# Calculated minimum direct gap and electron affinity of films that contain selenium

The following values of the minimum direct gap and electron affinity refer to 15 films that contain selenium and were obtained from r2SCAN+rVV10 calculations performed with VASP. Relaxation of the crystal structures had been carried out beforehand with r2SCAN.

| crystal | crystal structure | film | minimum direct gap (eV) | electron affinity (eV) |
|---|---|---|---|---|
| Cd2TeSe(100) | Pmn2_1 | 8.9 Å | 1.77 | 4.011 |
| PbSe(110) | rock salt | 11.0 Å | 0.34 | 4.323 |
| GeSnSeS(11-20) | R3m | 6.0 Å | 1.41 | 4.175 |
| SnPb2Se3(100) | Immm | 8.5 Å | 1.20 | 3.522 |
| Cd5TeSe2S2(100) | I-4m2 | 8.6 Å | 1.50 | 4.168 |
| CdSe(110) | zinc blende | 4.3 Å | 2.24 | 3.750 |
| CdPbSeS(11-20) | P3m1 | 8.1 Å | 1.78 | 3.879 |
| Bi2SeO2(101) | I4/mmm | 3.7 Å | 2.24 | 3.341 |
| Mg2TeSe(11-20) | – | 8 Å, Te at the surface | 3.25 | 3.113 |
| Sn4PbSe5(100) | I4/mmm | 8.5 Å | 0.99 | 3.686 |
| Mg2SeS(110) | P4/mmm | 5.3 Å | 3.51 | 2.536 |
| MgSe(11-20) | – | 8 Å, Se at the surface | 3.47 | 3.128 |
| ThSeO(100) | P4/nmm | 8.0 Å | 2.15 | 2.726 |
| Ca3SeS2(11-20) | P-6m2 | 10.0 Å | 2.44 | 2.241 |
| HgSe(10-10) | P3_121 | 6.2 Å | 1.26 | 4.477 |

Taken as a whole, the data suggest that a larger minimum direct gap is usually accompanied by a smaller electron affinity. Cd2TeSe(100) and SnPb2Se3(100) illustrate that the relation is not strict: Cd2TeSe(100) has the larger minimum direct gap of the two (1.77 eV against 1.20 eV), yet the larger electron affinity (4.011 eV against 3.522 eV). For the subset of 3 crystals that contain magnesium, the average electron affinity amounts to 2.926 eV, whereas the other crystals give an average of 3.692 eV.